### Films that contain oxygen: band gap, electron affinity and ionisation energy

Below are the band gap, electron affinity and ionisation energy of 15 films that contain oxygen. Each value comes from a PBE0@PBE calculation carried out in GPAW. Before these calculations, the structures were relaxed with PBE, which is not the method used for the values themselves.

| crystal | crystal structure | film | band gap (eV) | electron affinity (eV) | ionisation energy (eV) |
|---|---|---|---|---|---|
| Li2NbBiO6(11-20) | R-3 | 10.5 Å | 2.8 | 5.945 | 8.781 |
| Ga2O3(100) | C2/m | 12.1 Å | 4.4 | 4.380 | 8.788 |
| GaInO3(0001) | R-3 | 9.5 Å | 3.9 | 4.062 | 7.978 |
| Mg3Zn2O5(001) | Immm | 15.1 Å | 3.6 | 3.946 | 7.559 |
| Ta2O5(010) | Cmmm | 19.7 Å | 3.5 | 3.776 | 7.239 |
| TaNO(001) | P2_1/c | 5.2 Å | 3.8 | 3.738 | 7.490 |
| SiGeN2O(100) | P2_1 | 4.8 Å | 4.8 | 3.406 | 8.220 |
| SiO2(100) | P4_2/mnm | 4.2 Å | 7.3 | 3.394 | 10.668 |
| MgZnO2(100) | Pmn2_1 | 5.0 Å | 4.7 | 2.862 | 7.528 |
| BaLaGaO4(100) | I4mm | 7.9 Å | 4.3 | 1.664 | 5.963 |
| Y2Si2O7(110) | C2/m | 16.3 Å | 6.7 | 1.373 | 8.035 |
| Cs2O(11-20) | R-3m | 10.7 Å | 2.5 | 1.079 | 3.594 |
| ZrO2(010) | P2_1/c | 7.9 Å | 4.3 | 0.990 | 5.292 |
| Sr2HfO4(010) | Pbam | 15.5 Å | 5.0 | 0.908 | 5.903 |
| LaYO3(010) | P2_1/m | 7.6 Å | 5.1 | 0.818 | 5.875 |

At 5.945 eV, the electron affinity of Li2NbBiO6(11-20) is the largest in the table. At the other end stands LaYO3(010), whose electron affinity of 0.818 eV is the smallest. The electron affinity and the ionisation energy largely go together: a larger electron affinity usually comes with a higher ionisation energy. Not every pair fits, however. Compared with SiO2(100), GaInO3(0001) has the larger electron affinity, 4.062 eV against 3.394 eV, and still its ionisation energy of 7.978 eV is lower than the 10.668 eV of SiO2(100).